Listed in the table are the shear modulus and Drude plasma energy of 13 crystals that contain niobium, computed with PBEsol using the unnamed code.

| crystal | shear modulus (GPa) | Drude plasma energy (eV) |
|---|---|---|
| TiNb2C3 (P-3m1) | 214 | 6.2 |
| NbWSi4 (P4/mmm) | 170 | 3.7 |
| TaNbSi4 (P4/mmm) | 138 | 5.4 |
| Nb2CoSi2 (Immm) | 137 | 3.6 |
| Ta2NbVC2 (P3m1) | 123 | 2.5 |
| Nb2PtSi2 (Immm) | 116 | 3.5 |
| NbMo3 (Immm) | 111 | 7.7 |
| NbVC2 (P-6m2) | 110 | 5.4 |
| TiNbRu2 (P4/mmm) | 92 | 4.9 |
| NbGaCo2 (P4/mmm) | 91 | 5.3 |
| Nb2P3 (P-6m2) | 84 | 3.1 |
| NbAl2Ir (P4/mmm) | 75 | 5.4 |
| Nb3AlCu2 (P4/mmm) | 69 | 5.3 |

TiNb2C3 stands out with the highest shear modulus in the table (214 GPa), while the lowest shear modulus belongs to Nb3AlCu2 (69 GPa). In this table the Drude plasma energy and the shear modulus show no clear relation to each other. Averaged over the 3 crystals that contain carbon, the shear modulus is 149 GPa. For the remaining crystals the average is 108 GPa.